# Tabulated distance to the site's neighbours and change in volume per atom for germanium-doped crystals that contain oxygen

For 15 germanium-doped crystals that contain oxygen, the distance to the site's neighbours and change in volume per atom were computed with LAMMPS using rigid-ion Morse. The values are collected in the table below.

```
crystal    crystal structure                      defect  mean distance to neighbours (Å)  change in volume (%)
ZnSnO3                   R3c  Ge-doped, cell of 40 atoms                           1.9311                  -1.8
Ba3SiO5               I4/mcm  Ge-doped, cell of 72 atoms                           1.6886                   0.5
Sr4SnO6                 R-3c  Ge-doped, cell of 44 atoms                           1.9201                  -1.4
ZrO2                  rutile  Ge-doped, cell of 24 atoms                           1.9558                  -3.2
SiO2                  P3_121  Ge-doped, cell of 27 atoms                           1.7063                   3.0
SnSiO4               P-42_1m  Ge-doped, cell of 24 atoms                           1.9082                  -2.9
Si3SnO8                 C2/m  Ge-doped, cell of 36 atoms                           1.8876                   1.0
ZrSiO4              I4_1/amd  Ge-doped, cell of 36 atoms                           1.6851                   1.4
MgZnSi2O6                 R3  Ge-doped, cell of 40 atoms                           1.8727                   0.9
ZnSi2SnO7                 C2  Ge-doped, cell of 33 atoms                           1.7202                   0.9
Ba2SnO4               I4/mmm  Ge-doped, cell of 35 atoms                           1.9381                  -2.3
MgSiO3                  Imm2  Ge-doped, cell of 30 atoms                           1.8813                   1.5
Ca2SnO4                 Pbam  Ge-doped, cell of 56 atoms                           1.9352                  -1.1
TiO2                I4_1/amd  Ge-doped, cell of 54 atoms                           1.9103                  -0.6
MnSnO3                   R3c  Ge-doped, cell of 40 atoms                           1.9313                  -1.9
```

Within this set, Ge-doped SiO2 shows the largest change in volume per atom and Ge-doped ZrO2 the smallest. Broadly speaking, change in volume per atom and distance to the site's neighbours move in opposite directions: the crystals whose change in volume per atom is larger mostly show a smaller distance to the site's neighbours. The tendency is not without exceptions. Thus Ge-doped Ca2SnO4 has a larger change in volume per atom than Ge-doped SnSiO4 (-1.1 % against -2.9 %), yet its distance to the site's neighbours is larger: 1.9352 Å compared with 1.9082 Å.